For 13 crystals of space group Pm we calculated the volume per atom, formation energy and density with PET-OMat-S in UPET, and the results are in the table below.

| crystal | volume per atom (Å³) | formation energy (eV/atom) | density (g/cm³) |
|---|---|---|---|
| Li2PH2Cl | 14.841 | −0.69 | 1.535 |
| Si5GeP7N | 21.267 | −0.21 | 2.475 |
| Li2SbH2Cl | 19.097 | −0.59 | 2.509 |
| Al3Ga4InSbAs7 | 25.189 | −0.32 | 4.618 |
| AlGaInAs3 | 25.551 | −0.33 | 4.726 |
| AlIn2As3 | 27.420 | −0.30 | 4.859 |
| HfTi7Si8 | 15.256 | −0.77 | 5.022 |
| GaInAsN | 19.542 | −0.03 | 5.809 |
| TiNb2PdSi4 | 15.293 | −0.46 | 6.141 |
| Co3PdSi4 | 12.571 | −0.51 | 6.532 |
| Zr2HfWSi4 | 16.587 | −0.64 | 8.223 |
| ZrHf3Si3Ge | 17.593 | −0.79 | 9.245 |
| Hf3Ti2CrN6 | 10.583 | −1.55 | 10.032 |

There is a rough trend that the volume per atom is larger where the formation energy is higher. The trend breaks for Co3PdSi4 and ZrHf3Si3Ge. Co3PdSi4 has a formation energy of −0.51 eV/atom and ZrHf3Si3Ge one of −0.79 eV/atom, yet the volume per atom is 12.571 Å³ for Co3PdSi4 and 17.593 Å³ for ZrHf3Si3Ge, so smaller for Co3PdSi4. If we split the table, the 3 crystals that contain aluminium average 26.053 Å³ in volume per atom, and the remaining ones 16.263 Å³.